**Mean nearest-neighbour distance, minimum direct gap and density across crystals that contain titanium**

Below are mean nearest-neighbour distance, minimum direct gap and density of 8 crystals that contain titanium. The values come from LDA calculations run in SIESTA. Mean atomic mass is not a calculated result. It follows from the formula.

```
crystal       structure  mean nearest-neighbour distance (Å)  mean atomic mass (u)  minimum direct gap (eV)  density (g/cm³)
TiSiO4           I4_1md                                1.780                 23.32                     1.43             4.36
Ba2ZrTiO6         Fm-3m                                2.154                 50.97                     2.32             6.39
Sr3Ti2PbO9       P4/mmm                                2.107                 47.32                     1.52             6.22
ZrTiPb2O6          I4mm                                2.060                 64.95                     2.48             8.33
TiO2               Pbcn                                1.864                 26.62                     2.70             4.45
Sr2TiPbO6        P4/mmm                                2.124                 52.63                     1.07             6.64
Ba2HfTiO6         Fm-3m                                2.152                 59.70                     2.41             7.57
TiZnCu2Se2S2       Fmm2                                2.286                 57.80                     0.63             4.89
```

The table shows a tendency for mean atomic mass to follow density. Crystals with a higher density mostly have a higher mean atomic mass. Ba2ZrTiO6 and TiZnCu2Se2S2 go against this tendency. Ba2ZrTiO6 has the higher density (6.39 g/cm³ against 4.89 g/cm³), yet its mean atomic mass is lower: 50.97 u against 57.80 u. The lower density of TiZnCu2Se2S2 comes from more room per atom, not lighter atoms. Volume per atom is 19.640 Å³ for TiZnCu2Se2S2 and 13.242 Å³ for Ba2ZrTiO6. Since density is mean atomic mass divided by volume per atom, this outweighs the heavier atoms of TiZnCu2Se2S2. The 3 crystals that contain lead have a mean density of 7.06 g/cm³. The others average 5.53 g/cm³.